This entry collects the linear thermal expansion coefficient at 300 K, shear modulus and mean nearest-neighbour distance of 14 crystals that contain antimony. All values come from PBEsol calculations run in VASP.

```
crystal                linear thermal expansion at 300 K (×10⁻⁶/K)  shear modulus (GPa)  mean nearest-neighbour distance (Å)
Sc2SbP (P4/mmm)                                              12.92                 47.5                                 2.78
NbSb2 (C2/m)                                                  7.71                 76.4                                 2.84
BaSb2O6 (P-31m)                                               5.01                 41.6                                 2.08
BaLiSb (P6_3/mmc)                                            13.81                 25.1                                 3.08
NiCuSb2 (P-3m1)                                              13.37                 44.2                                 2.56
Ga2InSbAs2 (I-4m2)                                            6.13                 32.0                                 2.54
Li2PtSb (F-43m)                                              16.88                 33.1                                 2.72
Sc4NiPd3Sb4 (P-43m)                                           9.64                 55.7                                 2.66
B3SbAs2 (I-4m2)                                               4.32                108.8                                 2.11
LiZnSb (half-Heusler)                                        16.91                 29.0                                 2.73
IrSbSe (P2_13)                                                6.41                 87.6                                 2.56
B2SbP (P-4m2)                                                 3.97                111.5                                 2.07
Mg3Sb2 (C2/m)                                                16.93                 19.1                                 2.87
TlSbTe2 (R-3m)                                               19.87                 22.1                                 3.13
```

No crystal here exceeds TlSbTe2 in linear thermal expansion coefficient at 300 K, and none falls below B2SbP, whose value of 3.97 ×10⁻⁶/K compares with 19.87 ×10⁻⁶/K for TlSbTe2. Sorting the table by mean nearest-neighbour distance shows the linear thermal expansion coefficient at 300 K changing in the same direction in most cases, if not in all. Compare NbSb2 with NiCuSb2. The former has the larger mean nearest-neighbour distance, 2.84 Å against 2.56 Å, but its linear thermal expansion coefficient at 300 K is smaller, 7.71 ×10⁻⁶/K against 13.37 ×10⁻⁶/K. The 3 crystals that contain lithium have a mean linear thermal expansion coefficient at 300 K of 15.87 ×10⁻⁶/K, while the remaining ones average 9.66 ×10⁻⁶/K.